### Work function and surface energy computed for a set of films that contain titanium

The table lists work function and surface energy for 14 films that contain titanium, calculated with PBE in VASP.

```
crystal           crystal structure    film  work function (eV)  surface energy (J/m²)
ZrTi2C3(10-10)                P-3m1   5.5 Å               4.133                    3.8
TiTaRu2(110)                 P4/mmm   8.8 Å               4.558                    2.2
TiMoN2(11-20)              P6_3/mmc   5.7 Å               3.534                    2.2
TiNb(100)                      Cmmm   4.9 Å               3.516                    1.9
Ti3CoPd2Ge3(010)               Amm2  11.5 Å               3.890                    1.9
ZrHf2TiO8(010)                 Cmm2   3.4 Å               5.673                    1.9
ZrTiCoSi2(100)                I-4m2   5.7 Å               4.004                    1.8
TiTaSiGe(010)                    Cm   3.6 Å               3.993                    1.7
Ti2AlGa(110)                 P4/mmm   6.0 Å               4.053                    1.6
TiNb2C3(010)                   Immm   8.9 Å               3.706                    1.4
Ti2NiSn(100)                   Ama2   6.8 Å               4.126                    1.3
TiWO4(100)                    I-4m2   5.9 Å               4.379                    1.2
TiSe(001)                      Pnma   9.4 Å               3.942                    1.0
Ti2Sb(001)                   I4/mmm   7.4 Å               3.562                    0.9
```

- The largest work function in the table belongs to ZrHf2TiO8(010) (5.673 eV), the smallest to TiNb(100) (3.516 eV).
- No clear connection between work function and surface energy can be seen among these crystals.
- The mean work function is 4.603 eV for the 3 crystals that contain zirconium and 3.933 eV for all other entries.